**Crystals that contain cadmium: density and formation energy**

The table below lists the density and formation energy of 8 crystals that contain cadmium, all calculated with HSE06 in the unnamed code.

\begin{tabular}{lrrr}
\hline
crystal & structure & density (g/cm³) & formation energy (eV/atom) \\
\hline
Mg2ZnCdO4 & P3m1 & 4.666 & -1.9630 \\
Zn2CdO3 & Cmc2\_1 & 6.099 & -1.3692 \\
Cd2BiSbO6 & R3 & 7.899 & -1.2124 \\
ZnCd2O3 & Cmc2\_1 & 6.383 & -1.1965 \\
CdSbO3 & R3 & 6.911 & -1.1743 \\
ZnCd5O6 & P31m & 6.465 & -1.1064 \\
CdBiO3 & R3 & 8.523 & -0.9556 \\
Cd2Ge3 & C2/m & 7.001 & 0.3194 \\
\hline
\end{tabular}

On the whole, formation energy and density go together here: where the formation energy is higher, the density is usually higher too. Exceptions exist. For ZnCd5O6, the formation energy is -1.1064 eV/atom and the density 6.465 g/cm³, for Cd2BiSbO6 they are -1.2124 eV/atom and 7.899 g/cm³, so the formation energy of ZnCd5O6 is higher while its density is lower. The 4 crystals that contain zinc have a mean density of 5.903 g/cm³. The rest average 7.583 g/cm³. The highest density in the table belongs to CdBiO3 (8.523 g/cm³). The lowest density belongs to Mg2ZnCdO4 (4.666 g/cm³).